For this sheet I ran SevenNet-0 calculations in SevenNet 0.13.0 on 12 crystals that contain nickel. The table gives the resulting transverse speed of sound and minimum optical phonon frequency.

| crystal | structure | transverse speed of sound (km/s) | min. optical phonon at Γ (cm⁻¹) |
|---|---|---|---|
| Rb4Ni3Pd3S8 | C2 | 1.3 | 13.63 |
| CoNiRuSi6 | I4mm | 1.6 | 58.27 |
| NiPtIr2Si4 | Pm | 1.9 | 56.92 |
| CoNiSn2 | Pmma | 2.0 | 53.10 |
| Ni2W | Cmcm | 2.1 | 102.32 |
| NiPd | Pmmn | 2.1 | 90.90 |
| Al5Ni3CuRh | P4mm | 2.2 | 51.91 |
| Ni4Si3Ge | P2_1/m | 2.3 | 79.71 |
| Fe3Ni2 | C2/m | 2.4 | 83.06 |
| NbNi6Mo | P-6m2 | 2.5 | 87.70 |
| Al3CoNiRh | P3m1 | 2.5 | 123.91 |
| Co4Ni | Immm | 2.7 | 104.09 |

Crystals with a higher transverse speed of sound mostly have a higher minimum optical phonon frequency as well. One counterexample is Al5Ni3CuRh compared with CoNiRuSi6. Its transverse speed of sound is higher (2.2 km/s versus 1.6 km/s), while its minimum optical phonon frequency is lower (51.91 cm⁻¹ versus 58.27 cm⁻¹).